Listed below are the maximum zone-centre phonon frequency without LO shift and Young's modulus of 14 crystals with the cubic perovskite structure. All values are calculated, with CHGNet 0.3.0 as the method and the chgnet package as the program.

| crystal | max. phonon at Γ, no LO shift (cm⁻¹) | Young's modulus (GPa) |
|---|---|---|
| CsGeBr3 | 68.48 | 16 |
| CsGeI3 | 61.08 | 11 |
| MgCrO3 | 538.51 | 51 |
| SrSnO3 | 594.71 | 180 |
| BaZrO3 | 467.72 | 180 |
| MgVO3 | 600.47 | 124 |
| MgTaO3 | 503.65 | 133 |
| HfPbO3 | 528.91 | 161 |
| PbZrO3 | 440.42 | 115 |
| CsGeCl3 | 90.37 | 28 |
| BaSnO3 | 512.14 | 140 |
| SnPbO3 | 544.29 | 147 |
| MgSnO3 | 722.09 | 142 |
| CaSnO3 | 687.26 | 188 |

At the upper end of the range, CaSnO3 reaches a Young's modulus of 188 GPa. At the lower end stands CsGeI3, with 11 GPa. On the whole, Young's modulus and maximum zone-centre phonon frequency without LO shift move in the same direction across the table, although individual crystals depart from this. BaZrO3 and MgVO3 form an exception: the higher Young's modulus belongs to BaZrO3 (180 GPa, compared with 124 GPa), whereas its maximum zone-centre phonon frequency without LO shift (467.72 cm⁻¹) is lower than that of MgVO3 (600.47 cm⁻¹).